The table below lists the mean nearest-neighbour distance and density of states near the Fermi level of 15 crystals that contain carbon. All values were calculated with RPBE in GPAW.

| crystal | mean nearest-neighbour distance (Å) | DOS within 0.2 eV of the Fermi level (states/eV per atom) |
|---|---|---|
| SiC (Pmma) | 1.7741 | 0.203 |
| TaSiC2 (P3m1) | 1.9826 | 0.283 |
| SiC (rock salt) | 2.0427 | 0.164 |
| Si3C (P-4m2) | 2.0841 | 0.107 |
| MgNi3C (Pm-3m) | 2.0845 | 0.895 |
| SiC (WC type) | 2.1088 | 0.288 |
| TiTaNbC3 (I4mm) | 2.1915 | 0.343 |
| TiTa2C3 (I4/mmm) | 2.1934 | 0.324 |
| ZrVC2 (P4/mmm) | 2.2210 | 0.507 |
| Ta2NbC3 (I4/mmm) | 2.2314 | 0.293 |
| NbC (rock salt) | 2.2487 | 0.376 |
| ZrTa2C3 (I4/mmm) | 2.2538 | 0.306 |
| HfC (rock salt) | 2.3417 | 0.139 |
| ZrC (rock salt) | 2.3630 | 0.154 |
| Ca3Hf3Al2C2 (P-4m2) | 2.5178 | 0.337 |

The mean nearest-neighbour distance ranges from 1.7741 Å for SiC (Pmma) up to 2.5178 Å for Ca3Hf3Al2C2. Comparing the mean nearest-neighbour distance with the density of states near the Fermi level does not show a clear pattern in this table. Si3C and MgNi3C have nearly the same mean nearest-neighbour distance (2.0841 Å and 2.0845 Å), but their density of states near the Fermi level is clearly different, 0.107 states/eV per atom for Si3C and 0.895 states/eV per atom for MgNi3C.